# Calculated net spin moment per atom and density of states near the Fermi level for films that contain antimony

For 8 films that contain antimony, the net spin moment per atom and density of states near the Fermi level were calculated with PBE in SIESTA. The results are listed in the table below. Structural relaxation preceded the calculations and was done with PBEsol.

| crystal | crystal structure | film | net moment per atom (μB) | DOS within 0.2 eV of the Fermi level (states/eV per atom) |
|---|---|---|---|---|
| CrSb2(001) | Pnnm | 7.9 Å | 1.081 | 0.6 |
| MnPtSb2(11-20) | – | 8 Å, Pt at the surface | 0.596 | 0.6 |
| MnNiSb2(11-20) | – | 8 Å, Ni at the surface | 0.602 | 0.7 |
| FeSb(10-10) | NiAs type | 3.4 Å | 1.198 | 1.1 |
| Ba3Mn6Sb2P4(101) | – | 11 Å, Sb at the surface | 0.745 | 0.7 |
| Mn2NiAuSb2(11-20) | R3m | 8.6 Å | 1.480 | 0.4 |
| TiMnSb2(11-20) | – | 8 Å, Ti at the surface | 0.969 | 0.8 |
| MnSb(11-20) | NiAs type | 8.0 Å | 1.631 | 0.6 |

Here the net spin moment per atom and the density of states near the Fermi level do not vary together in any recognizable way. FeSb(10-10) has the highest density of states near the Fermi level in the table (1.1 states/eV per atom). The lowest density of states near the Fermi level is found for Mn2NiAuSb2(11-20) (0.4 states/eV per atom).